Values of surface energy and mean nearest-neighbour distance for films with (100) faces that contain oxygen

For 9 films with (100) faces that contain oxygen, the surface energy and mean nearest-neighbour distance were computed with MACE-MPA-0 using MACE, and the results are given in the table.

| crystal | crystal structure | film | surface energy (J/m²) | mean nearest-neighbour distance (Å) |
|---|---|---|---|---|
| BSbO4(100) | I-4 | 9.6 Å | 1.053 | 1.5258 |
| GeO2(100) | Pbcn | 4.4 Å | 1.179 | 1.7869 |
| TiNbO4(100) | P-42_1m | 9.5 Å | 0.595 | 1.9176 |
| RuPbO4(100) | P-42_1m | 9.5 Å | 0.325 | 1.9494 |
| HfTiO4(100) | C2/m | 5.1 Å | 0.888 | 1.9600 |
| LiTiO2(100) | I4_1/amd | 6.1 Å | 0.723 | 2.0101 |
| ZrO2(100) | I4_1/amd | 10.1 Å | 0.861 | 2.0533 |
| NaAuO2(100) | C2/m | 8.9 Å | 0.265 | 2.1379 |
| K4I2O(100) | I4/mmm | 10.7 Å | 0.182 | 2.8744 |

There is a general tendency for the surface energy to be lower when the mean nearest-neighbour distance is larger. Against this tendency, the surface energy of ZrO2(100) is higher than that of RuPbO4(100), 0.861 J/m² as opposed to 0.325 J/m², even though ZrO2(100) has the larger mean nearest-neighbour distance of the two (2.0533 Å as opposed to 1.9494 Å). HfTiO4(100) likewise departs from the trend. Its mean nearest-neighbour distance (1.9600 Å) is larger than that of TiNbO4(100) (1.9176 Å), while its surface energy, at 0.888 J/m², is higher than the 0.595 J/m² of TiNbO4(100). The highest surface energy belongs to GeO2(100) (1.179 J/m²), the lowest to K4I2O(100) (0.182 J/m²).